This table gives the minimum direct gaps of 9 crystals of space group P3m1 as calculated with LDA in SIESTA. The structures used here had been relaxed beforehand with a different method, PBE. No calculation enters the mean atomic mass, which follows from the composition given by each formula.

| crystal | minimum direct gap (eV) | mean atomic mass (u) |
|---|---|---|
| Al3BN4 | 4.428 | 18.5 |
| NaLiS2 | 0.864 | 23.5 |
| Si4GeC5 | 2.822 | 24.5 |
| Si7SnC8 | 2.581 | 25.7 |
| KLiS2 | 0.952 | 27.5 |
| RbLiS2 | 0.929 | 39.1 |
| CsLiS2 | 0.989 | 51.0 |
| Zn3HgS4 | 0.715 | 65.6 |
| ZnCd2SeS2 | 0.537 | 72.2 |

In the minimum direct gap column, the top value is found for Al3BN4 and the bottom value for ZnCd2SeS2, 4.428 eV and 0.537 eV respectively. Crystals with a higher mean atomic mass tend to have a smaller minimum direct gap. CsLiS2 and NaLiS2 go against this tendency: CsLiS2 has the higher mean atomic mass (51.0 u against 23.5 u), yet its minimum direct gap is larger, 0.989 eV against 0.864 eV. Along NaLiS2 0.864 eV, KLiS2 0.952 eV, RbLiS2 0.929 eV, CsLiS2 0.989 eV the minimum direct gap does not move in one direction throughout, although only one element changes down the group. Averaged over the 6 crystals that contain sulfur, the minimum direct gap is 0.831 eV, and over the remaining ones it is 3.277 eV.